The table below lists the substitution energy and gap between filled and empty levels of 7 titanium-doped crystals. All values were calculated with rev-vdW-DF2 using VASP.

| crystal | crystal structure | defect | substitution energy (eV) | gap between filled and empty levels (eV) |
|---|---|---|---|---|
| Zr2HfS6 | P-3m1 | Ti-doped, cell of 36 atoms | 1.02 | 0.6 |
| SnSe2 | CdI2 type | Ti-doped, cell of 27 atoms | -1.75 | 0.1 |
| ZrSe2 | CdI2 type | Ti-doped, cell of 27 atoms | 0.83 | 0.1 |
| GeBi2Sb2Te7 | P3m1 | Ti-doped, cell of 36 atoms | -0.77 | 0.0 |
| GeSb4Te7 | P-3m1 | Ti-doped, cell of 36 atoms | -0.93 | 0.0 |
| Sc2Ge2S5 | P-3m1 | Ti-doped, cell of 36 atoms | 1.85 | 0.0 |
| GeSb2S4 | R3m | Ti-doped, cell of 28 atoms | -2.48 | 0.0 |

Knowing the gap between filled and empty levels of a crystal here tells us little about its substitution energy. The 3 crystals that contain antimony have a mean substitution energy of -1.39 eV, while the others average 0.49 eV. Of all the crystals listed, Ti-doped Sc2Ge2S5 has the highest substitution energy, at 1.85 eV. The lowest substitution energy belongs to Ti-doped GeSb2S4, at -2.48 eV.

Each defect is neutral, and its energy is calculated for an exchange of atoms with the pure elements.